Comparing crystals that contain phosphorus by shear modulus, density and Poisson's ratio

The table below lists the shear modulus, density and Poisson's ratio of 12 crystals that contain phosphorus, all calculated with MACE-MPA-0 in MACE. Whether all of these crystals can be made is not something these calculations show, and a few of them exist only on paper.

| crystal | structure | shear modulus (GPa) | density (g/cm³) | Poisson's ratio |
|---|---|---|---|---|
| Ta3AsP2 | Cm | 125.88 | 11.7 | 0.25 |
| Co3Bi2P2 | C2/m | 29.33 | 9.2 | 0.29 |
| In4BiSbP2 | R3m | 14.10 | 5.5 | 0.36 |
| GaIn5As3P3 | Cm | 26.13 | 4.9 | 0.32 |
| GaIn2AsP2 | I-4m2 | 28.25 | 4.7 | 0.31 |
| Ga2In2SbP3 | Cmm2 | 28.73 | 4.7 | 0.30 |
| Sc2AlGa3PN5 | P3 | 48.71 | 4.4 | 0.29 |
| ZnAgP2HO7 | P-1 | 19.79 | 4.0 | 0.29 |
| CaMgSnPBr3 | Pmmm | 17.09 | 3.8 | 0.29 |
| Al2Ga2InP5 | Cm | 40.60 | 3.5 | 0.29 |
| Al4As3P | Pm | 34.66 | 3.3 | 0.32 |
| B6P5N | P31m | 96.45 | 2.9 | 0.24 |

Ta3AsP2 comes out with the highest density, at 11.7 g/cm³, while B6P5N has the lowest density, at 2.9 g/cm³. There is no clear pattern linking the Poisson's ratio to the density in this table.